# Surface energy and work function of films with (001) faces

The table lists the surface energy and work function of 7 films with (001) faces, all calculated with PBE in PySCF.

| crystal | crystal structure | film | surface energy (J/m²) | work function (eV) |
|---|---|---|---|---|
| Sr(001) | fcc | 12.0 Å | 0.33 | 2.34 |
| Te(001) | Pm-3m | 6.4 Å | 0.24 | 3.63 |
| LaSb(001) | rock salt | 6.5 Å | 0.49 | 3.74 |
| LaBi(001) | rock salt | 13.3 Å | 0.46 | 3.85 |
| W(001) | bcc | 11.2 Å | 4.09 | 4.01 |
| ReTeS(001) | F-43m | 10.2 Å | 0.52 | 4.66 |
| VO2(001) | rutile | 4.3 Å | 1.45 | 5.00 |

The work function is largest for VO2(001) at 5.00 eV and smallest for Sr(001) at 2.34 eV. The work function and the surface energy tend to move together. Where the work function is larger, the surface energy is mostly higher too. An exception appears between Te(001) (work function 3.63 eV, surface energy 0.24 J/m²) and Sr(001) (work function 2.34 eV, surface energy 0.33 J/m²). The work function is larger for Te(001), but its surface energy is lower.